Crystals that contain silicon: minimum optical phonon frequency, mean nearest-neighbour distance and maximum zone-centre phonon frequency without LO shift

This page collects calculated minimum optical phonon frequency, mean nearest-neighbour distance and maximum zone-centre phonon frequency without LO shift for 12 crystals that contain silicon. The calculations were carried out in UPET at the PET-OMat-S+D3(BJ) level.

```
crystal            min. optical phonon at Γ (cm⁻¹)  mean nearest-neighbour distance (Å)  max. phonon at Γ, no LO shift (cm⁻¹)
ScNbSi2 (Pmn2_1)                               148                                2.520                                   428
ZrSiS (P4/nmm)                                 140                                2.588                                   352
Mg2SiO4 (P-3m1)                                138                                1.776                                   964
SiSnC2 (P3m1)                                   85                                1.973                                   847
Zr2Pt2SiGe (R3m)                                76                                2.623                                   294
SiS2 (P3_121)                                   75                                2.141                                   540
Si2Ge3Sn (Imm2)                                 64                                2.432                                   398
SiGe5P8 (Cc)                                    54                                2.296                                   515
Cs3La3Si2Br4 (Cc)                               23                                3.115                                   296
SiS2 (rutile)                                  -61                                2.233                                   525
SiSe2 (rutile)                                -112                                2.408                                   390
Zr3Si3N8 (P-6)                                -200                                1.834                                   943
```

The mean nearest-neighbour distance cannot be told from the minimum optical phonon frequency here, since no clear relation between the two is found. The minimum optical phonon frequency of ZrSiS, 140 cm⁻¹, is close to that of Mg2SiO4, 138 cm⁻¹. The mean nearest-neighbour distance, however, is 2.588 Å for ZrSiS and 1.776 Å for Mg2SiO4. Among the listed crystals, the minimum optical phonon frequency is highest for ScNbSi2, at 148 cm⁻¹, and lowest for Zr3Si3N8, at -200 cm⁻¹.

The phonon frequencies are tabulated with imaginary ones written as negative. Any negative value thus shows that this form of the structure is not stable.